### Computed Fermi velocity and maximum atomic spin moment for crystals of two elements

This table lists 6 crystals of two elements with their Fermi velocity and maximum atomic spin moment. All values were calculated with rSCAN in GPAW. The geometries come from an earlier relaxation with rev-vdW-DF2.

```
crystal            mean Fermi velocity (×10⁵ m/s)  max. spin moment of an atom (μB)
FeTe (P4/nmm)                                4.01                              2.55
FeTe (NiAs type)                             3.64                              2.37
FeTe (rock salt)                             2.15                              2.99
FeCl2 (CdI2 type)                            1.74                              3.52
FeBr2 (CdI2 type)                            1.63                              3.48
FeI2 (CdI2 type)                             1.44                              3.41
```

On the whole, maximum atomic spin moment and Fermi velocity move in opposite directions: where the maximum atomic spin moment is larger, the Fermi velocity tends to be lower. Against this tendency, FeCl2 has a larger maximum atomic spin moment than FeI2 (3.52 μB against 3.41 μB) but a higher Fermi velocity (1.74 ×10⁵ m/s against 1.44 ×10⁵ m/s). In the series FeCl2 1.74 ×10⁵ m/s, FeBr2 1.63 ×10⁵ m/s, FeI2 1.44 ×10⁵ m/s, only one element changes, moving down its group, and the Fermi velocity falls step by step.